# Calculated minimum direct gaps of crystals that contain niobium

For 11 crystals that contain niobium I computed the minimum direct gaps with SCAN in GPAW. The table gives the results. The geometries used here had been relaxed with PBEsol in advance. I list the mean atomic mass for reference. It comes from the formula, not from the calculations.

\begin{tabular}{lrr}
\hline
crystal & mean atomic mass (u) & minimum direct gap (eV) \\
\hline
LiNbO3 (R3c) & 29.6 & 4.049 \\
NbAlO4 (C2/m) & 30.6 & 4.366 \\
NaLiNb2O6 (R3) & 31.2 & 3.693 \\
LuNbSi2O8 (I-4m2) & 37.7 & 3.441 \\
NbGaO4 (C2/m) & 37.8 & 4.342 \\
Na2TaNbO6 (Fm-3m) & 41.6 & 2.436 \\
K2TaNbO6 (Fm-3m) & 44.8 & 2.286 \\
NbInO4 (C2/m) & 45.3 & 4.326 \\
LaNbO4 (P-4m2) & 49.3 & 2.457 \\
NbInC2 (P6\_3mc) & 57.9 & 1.147 \\
NbCoSn (half-Heusler) & 90.2 & 1.609 \\
\hline
\end{tabular}

NbAlO4 has the largest minimum direct gap in the table (4.366 eV), and NbInC2 has the smallest minimum direct gap (1.147 eV). Most crystals with a higher mean atomic mass have a smaller minimum direct gap. Compared with LuNbSi2O8, NbInO4 has a higher mean atomic mass (45.3 u against 37.7 u) and still a minimum direct gap that is larger (4.326 eV against 3.441 eV).